Minimum direct gap, ionisation energy and electron affinity of films with (11-20) faces

Below are 10 films with (11-20) faces. For each one, the table shows the minimum direct gap, ionisation energy and electron affinity that come out of our PBEsol calculations in CP2K 2026.2. We take the crystal structures as relaxed beforehand with r2SCAN, and compute everything here on top of them.

| crystal | crystal structure | film | minimum direct gap (eV) | ionisation energy (eV) | electron affinity (eV) |
|---|---|---|---|---|---|
| PdAs2O6(11-20) | P-31m | 4.9 Å | 1.51 | 7.305 | 5.8 |
| InGaZnO4(11-20) | R3m | 8.3 Å | 1.44 | 6.098 | 4.8 |
| LiNbO3(11-20) | R3c | 7.7 Å | 2.91 | 7.285 | 4.4 |
| Al2PN(11-20) | R3m | 6.9 Å | 1.32 | 5.392 | 4.1 |
| AlGa4Sb2As3(11-20) | R3m | 8.3 Å | 1.08 | 4.724 | 3.9 |
| LiBC(11-20) | P6_3/mmc | 8.2 Å | 1.16 | 4.681 | 3.6 |
| Si3Sn(11-20) | P3m1 | 8.0 Å, H-capped | 1.97 | 4.752 | 3.2 |
| MgZnTe2(11-20) | P3m1 | 4.4 Å | 2.90 | 5.877 | 3.0 |
| BaAgAs(11-20) | P6_3/mmc | 9.1 Å | 0.42 | 3.377 | 3.0 |
| SrCaCu2P2(11-20) | P-3m1 | 8.0 Å | 0.69 | 3.522 | 2.8 |

If we compare any two crystals, the one with the larger minimum direct gap most often has the higher ionisation energy as well. Compare Si3Sn(11-20) with InGaZnO4(11-20). With 1.97 eV against 1.44 eV, Si3Sn(11-20) has the larger minimum direct gap, yet its ionisation energy of 4.752 eV comes out lower than the 6.098 eV we find for InGaZnO4(11-20). The 3 crystals that contain arsenic have a mean minimum direct gap of 1.00 eV, and the others have one of 1.77 eV.